### Computed lattice parameter b and band gap for crystals of space group Pm that contain phosphorus

Using SIESTA, WC calculations were carried out for 9 crystals of space group Pm that contain phosphorus. The table holds their calculated lattice parameter b and band gap.

```
crystal	b (Å)	band gap (eV)
In4AsP3	4.208	0.38
Al2GaInSbAsP2	4.116	0.24
AlGaIn2P4	4.024	1.22
Al2Ga2As3P	3.991	1.01
Sb4P3I3	3.964	0.00
Al4AsP3	3.915	1.65
Al2Ga2AsP3	3.912	1.26
Ga4AsP3	3.898	1.07
AlGa2BP2N2	3.344	0.00
```

The series Al4AsP3 1.65 eV, Ga4AsP3 1.07 eV, In4AsP3 0.38 eV differed in one element only, taken down a group, and the band gap dropped at each step. In this set, the lattice parameter b did not follow the band gap in any clear way. For the 6 entries that contain arsenic, the mean band gap came to 0.94 eV. For the others it came to 0.41 eV.